### Summary of entropy at 298 K, heat capacity at 300 K, formation energy and linear thermal expansion coefficient at 300 K for crystals that contain tantalum

Calculated values of entropy at 298 K, heat capacity at 300 K, formation energy and linear thermal expansion coefficient at 300 K are given below for 9 crystals that contain tantalum. All calculations used PET-OMAD-S and were run in UPET 0.3.1.

| crystal | structure | entropy at 298 K (J/(K·mol of atoms)) | isobaric heat capacity at 300 K (J/(K·mol of atoms)) | formation energy (eV/atom) | linear thermal expansion at 300 K (×10⁻⁶/K) |
|---|---|---|---|---|---|
| TaV2B6 | R-3m | 13 | 15.8 | -0.75 | 5.17 |
| Ta3B2 | P4/mbm | 23 | 20.5 | -0.72 | 5.83 |
| TaP2 | C2/m | 24 | 21.8 | -0.78 | 4.69 |
| TaSi2 | P6_222 | 24 | 22.1 | -0.58 | 7.67 |
| TaP | WC type | 25 | 21.9 | -1.01 | 6.20 |
| TaPdSi | Pnma | 30 | 23.1 | -0.69 | 10.26 |
| TaW3 | Cmmm | 35 | 24.0 | -0.03 | 5.14 |
| Ta3V | Fm-3m | 40 | 24.4 | 0.04 | 8.39 |
| TaNb | CsCl type | 41 | 24.5 | 0.00 | 8.47 |

Crystals whose heat capacity at 300 K is higher mostly show a higher formation energy as well. TaP and TaV2B6 are an exception: the heat capacity at 300 K of TaP is higher (21.9 J/(K·mol of atoms) against 15.8 J/(K·mol of atoms)), but its formation energy of -1.01 eV/atom is lower than that of TaV2B6 (-0.75 eV/atom). Although the heat capacity at 300 K of TaSi2 (22.1 J/(K·mol of atoms)) is close to that of TaP (21.9 J/(K·mol of atoms)), their formation energies differ markedly: -0.58 eV/atom against -1.01 eV/atom. The formation energy ranges from -1.01 eV/atom for TaP to 0.04 eV/atom for Ta3V.